The following table gives calculated values of density of states near the Fermi level and work function for 12 films that contain arsenic. All values were obtained with PBE in GPAW.

| crystal | crystal structure | film | DOS within 0.2 eV of the Fermi level (states/eV per atom) | work function (eV) |
|---|---|---|---|---|
| CoNiAs2(11-20) | – | 7 Å, Co at the surface | 0.60 | 5.0 |
| NiAs(10-10) | NiAs type | 12.6 Å | 0.63 | 4.9 |
| NiAsSe(001) | P2_13 | 11.8 Å | 0.50 | 4.8 |
| CoAgAs2(11-20) | P-3m1 | 7.6 Å | 0.77 | 4.8 |
| Fe2Sb3As(010) | – | 13 Å, As at the surface | 0.63 | 4.6 |
| InAs(001) | rock salt | 11.5 Å | 0.53 | 4.5 |
| LiCdFe2As2(100) | – | 8 Å, Cd at the surface | 0.66 | 4.4 |
| BaCuRuAs2(100) | I-4m2 | 4.1 Å | 0.69 | 4.2 |
| SrPd2As2(100) | P4/nmm | 6.7 Å | 0.74 | 4.0 |
| MoAs(001) | – | 10 Å, Mo at the surface | 0.79 | 3.5 |
| Ba2AlAs(010) | Amm2 | 7.6 Å | 1.01 | 2.9 |
| Cs2ZrAsP(010) | Immm | 5.3 Å | 0.96 | 2.9 |

The mean work function is 4.9 eV among the 3 crystals that contain nickel and 4.0 eV among those that do not. The table shows a broad inverse tendency: where the density of states near the Fermi level is higher, the work function is usually smaller. One departure concerns CoAgAs2(11-20) and LiCdFe2As2(100). With a density of states near the Fermi level of 0.77 states/eV per atom, CoAgAs2(11-20) exceeds LiCdFe2As2(100) (0.66 states/eV per atom), while its work function, at 4.8 eV, is larger than that of LiCdFe2As2(100), at 4.4 eV.